### Volumes per atom across crystals of the NiAs type

For 8 crystals of the NiAs type we have calculated the volumes per atom with MACE-MPA-0, and the runs were done in MACE 0.3.16. The results are tabulated below. The mean atomic mass is not a calculated result. It follows directly from the formula.

```
crystal,volume per atom (Å³),mean atomic mass (u)
TmSb,29.651,145.3
LaTe,34.633,133.3
MnBi,22.644,132.0
AgRu,15.597,104.5
TiTe,21.480,87.7
CrSb,21.230,86.9
MoP,14.191,63.5
NiP,12.572,44.8
```

Of the crystals listed, LaTe has the largest volume per atom, at 34.633 Å³, whilst NiP has the smallest, at 12.572 Å³. There is a general tendency in the table for a higher mean atomic mass to go with a larger volume per atom, although it does not hold for every pair. TmSb goes against this: its mean atomic mass is higher than that of LaTe (145.3 u against 133.3 u), yet its volume per atom is smaller (29.651 Å³ against 34.633 Å³). With a mean atomic mass of 133.3 u, LaTe is very near MnBi at 132.0 u. The volume per atom is another matter: 34.633 Å³ against 22.644 Å³.